The table lists the maximum atomic spin moments of 11 crystals of space group I4/mmm, as calculated with r2SCAN in GPAW. The calculations were performed on structures previously relaxed at the PBE level. Mean atomic masses are obtained from the formulas alone and were not calculated.

<table>
<tr><th>crystal</th><th>mean atomic mass (u)</th><th>max. spin moment of an atom (μB)</th></tr>
<tr><td>SrCaCo2O4</td><td>38.7</td><td>2.07</td></tr>
<tr><td>Mn</td><td>54.9</td><td>2.58</td></tr>
<tr><td>LaMn2Si2</td><td>61.0</td><td>2.35</td></tr>
<tr><td>BaCr2As2</td><td>78.2</td><td>2.95</td></tr>
<tr><td>Fe</td><td>55.8</td><td>2.16</td></tr>
<tr><td>LiTlRu2</td><td>103.4</td><td>1.60</td></tr>
<tr><td>Sr2RuO4</td><td>48.6</td><td>1.44</td></tr>
<tr><td>BaFe2As2</td><td>79.8</td><td>2.42</td></tr>
<tr><td>Ni</td><td>58.7</td><td>0.26</td></tr>
<tr><td>CeCu2Ge2</td><td>82.5</td><td>0.63</td></tr>
<tr><td>MnAu2</td><td>149.6</td><td>4.03</td></tr>
</table>

Of all entries, the maximum atomic spin moment is largest for MnAu2 (4.03 μB) and smallest for Ni (0.26 μB). Within this set of crystals, the mean atomic mass shows no evident dependence on the maximum atomic spin moment. For the 3 crystals that contain manganese, the maximum atomic spin moment averages 2.99 μB, whereas the remaining crystals average 1.69 μB.